The net spin moment per atom, surface energy and density of states near the Fermi level given here for 10 films that contain iron are computed values. They come from PBEsol calculations carried out with the unnamed plane-wave code.

```
crystal          crystal structure    film  net moment per atom (μB)  surface energy (J/m²)  DOS within 0.2 eV of the Fermi level (states/eV per atom)
MnFe2Co(110)                P4/mmm   5.9 Å                      2.23                  2.983                                                      1.241
FeCo3(11-20)                 P-6m2   6.1 Å                      1.96                  2.771                                                      0.972
Fe5Co2Ni3(110)                P2/m   8.5 Å                      1.84                  2.861                                                      0.980
Mn2Fe3(001)                   Fmmm   9.9 Å                      1.68                  2.997                                                      1.433
Fe2As(001)                  P4/nmm  11.5 Å                      1.11                  1.065                                                      0.856
RbFe2Bi2(101)               I4/mmm   3.5 Å                      1.00                  0.640                                                      0.515
Fe2CoNiB2(110)                Fmm2   3.6 Å                      0.95                  2.805                                                      0.846
HfFe6Ge6(10-11)             P6/mmm   3.8 Å                      0.76                  1.646                                                      0.905
Sr3Fe2O5(010)                 Immm   7.6 Å                      0.60                  0.987                                                      0.441
FeCoTe2(100)                  Imm2   5.9 Å                      0.44                  0.844                                                      0.802
```

There is a tendency for density of states near the Fermi level and surface energy to move in the same direction. Crystals with a higher density of states near the Fermi level mostly show a higher surface energy. An example against the trend is HfFe6Ge6(10-11). Its density of states near the Fermi level of 0.905 states/eV per atom exceeds the 0.846 states/eV per atom of Fe2CoNiB2(110). Its surface energy of 1.646 J/m² is nonetheless lower than that of Fe2CoNiB2(110), which is 2.805 J/m².